The minimum direct gap and effective hole mass of crystals of three elements

For 18 crystals of three elements, the following table gives the minimum direct gap and effective hole mass as calculated with vdW-DF-cx in SIESTA. The crystal structures had been relaxed beforehand with PBE+D3(BJ).

| crystal | structure | minimum direct gap (eV) | hole mass (mₑ) |
|---|---|---|---|
| CdPbTe2 | R3m | 0.9 | 0.39 |
| Ga3SeS2 | C2/m | 1.3 | 0.32 |
| WTeSe | P-6m2 | 0.6 | 0.61 |
| Hf3Se2S4 | Cm | 0.9 | 0.30 |
| Ga3Se3N | P-62m | 1.6 | 1.64 |
| Hf3SeS5 | Cm | 0.8 | 0.57 |
| YSbI6 | R3 | 2.6 | 1.27 |
| AlInSe3 | Cm | 1.3 | 0.57 |
| Sn5Se3S7 | Cm | 0.9 | 0.54 |
| SbAsI6 | R3 | 1.9 | 0.86 |
| ZrHfS4 | P2/m | 0.8 | 0.62 |
| GaInS2 | P-6m2 | 1.0 | 0.35 |
| W3MoS8 | Imm2 | 1.6 | 0.65 |
| Ti2Sn3S10 | C2/m | 0.7 | 0.57 |
| AlInS3 | Cm | 1.8 | 0.74 |
| InSbI6 | R3 | 1.6 | 1.05 |
| ScSbI6 | R3 | 2.1 | 0.95 |
| WMo3S8 | Imm2 | 1.6 | 0.67 |

On the whole, crystals with a larger minimum direct gap also have a larger effective hole mass, though not every pair follows this. Ga3SeS2 goes against this: its minimum direct gap is larger than that of WTeSe (1.3 eV against 0.6 eV), yet its effective hole mass is smaller (0.32 mₑ against 0.61 mₑ). GaInS2 is a further exception. Its minimum direct gap is larger than that of ZrHfS4 (1.0 eV against 0.8 eV), yet its effective hole mass is smaller than that of ZrHfS4 (0.35 mₑ against 0.62 mₑ).